# Computed elastic constant C44 and Debye temperature for crystals of space group I-4m2

The table collects the calculated elastic constant C44 and Debye temperature of 12 crystals of space group I-4m2, obtained with LDA as implemented in GPAW 26.7.0.

<table>
<tr><th>crystal</th><th>C44 (GPa)</th><th>elastic Debye temperature (K)</th></tr>
<tr><td>Al2BAs2P</td><td>67</td><td>487.5</td></tr>
<tr><td>GaB2SbAs2</td><td>89</td><td>459.6</td></tr>
<tr><td>ScTaO4</td><td>32</td><td>432.1</td></tr>
<tr><td>Al3SbAs2</td><td>47</td><td>345.6</td></tr>
<tr><td>Zn2CdS3</td><td>40</td><td>308.2</td></tr>
<tr><td>Mg2CdS3</td><td>28</td><td>287.5</td></tr>
<tr><td>GaIn2SbAs2</td><td>36</td><td>242.5</td></tr>
<tr><td>BeCd2Se3</td><td>29</td><td>236.1</td></tr>
<tr><td>BeCd2Te2S</td><td>30</td><td>228.1</td></tr>
<tr><td>MgCd2Te2S</td><td>19</td><td>184.2</td></tr>
<tr><td>CdHg2S3</td><td>25</td><td>180.5</td></tr>
<tr><td>ZnHg2Te3</td><td>25</td><td>162.6</td></tr>
</table>

In most cases, the Debye temperature is higher where the elastic constant C44 is higher. An exception to this tendency is provided by Zn2CdS3 and ScTaO4: Zn2CdS3 has the higher elastic constant C44 of the two (40 GPa against 32 GPa), yet its Debye temperature (308.2 K) is lower than that of ScTaO4 (432.1 K). When the table is divided into the 4 crystals that contain arsenic and the others, mean elastic constants C44 of 60 GPa and 28 GPa are found, respectively.